The following table gives the change in volume per atom, distance to the site's neighbours and maximum gap near the Fermi level for 11 point defects in crystals that contain arsenic. The values are results of PBE calculations run in GPAW.

```
crystal,crystal structure,defect,change in volume (%),mean distance to neighbours (Å),max. gap near the Fermi level (eV)
BAs,wurtzite,"P-doped, cell of 36 atoms",-0.9,1.9971,1.1
FeAs2,Pnnm,12.5% P,-2.1,2.3411,0.2
AlGa2As3,Cm,"Zn-doped, cell of 24 atoms",-0.3,2.4682,0.5
AlGaSbAs,R3m,"Si-doped, +0.8% biaxial strain in the (0001) plane, cell of 28 atoms",0.2,2.4774,0.4
GaAl3As4,P-4m2,"Zn-doped, cell of 32 atoms",-0.2,2.4780,1.3
Al2In2SbAs2P,Pm,12.5% Si,-0.2,2.5528,0.3
AlInAsP,Pmm2,"12.5% S, −1.5% biaxial strain in the (001) plane",0.8,2.5655,0.7
ZnAs,Pbca,6.25% Ga,1.0,2.6494,0.2
GaAlAs2,Cm,"Sn-doped, cell of 24 atoms",3.2,2.6660,0.4
AlInSbAs,R3m,"Mg-doped, cell of 28 atoms",-0.8,2.6769,0.3
LiGaAsI,R3m,25% Cd,5.9,2.8455,0.5
```

The crystals LiGaAsI with 25% Cd and P-doped BAs mark the two ends of the range in distance to the site's neighbours, with 2.8455 Å and 1.9971 Å, respectively. As a rule, though not without exceptions, a larger change in volume per atom is accompanied by a larger distance to the site's neighbours. Against this tendency, Si-doped AlGaSbAs has a larger change in volume per atom than Mg-doped AlInSbAs (0.2 % and -0.8 %) but a smaller distance to the site's neighbours (2.4774 Å and 2.6769 Å).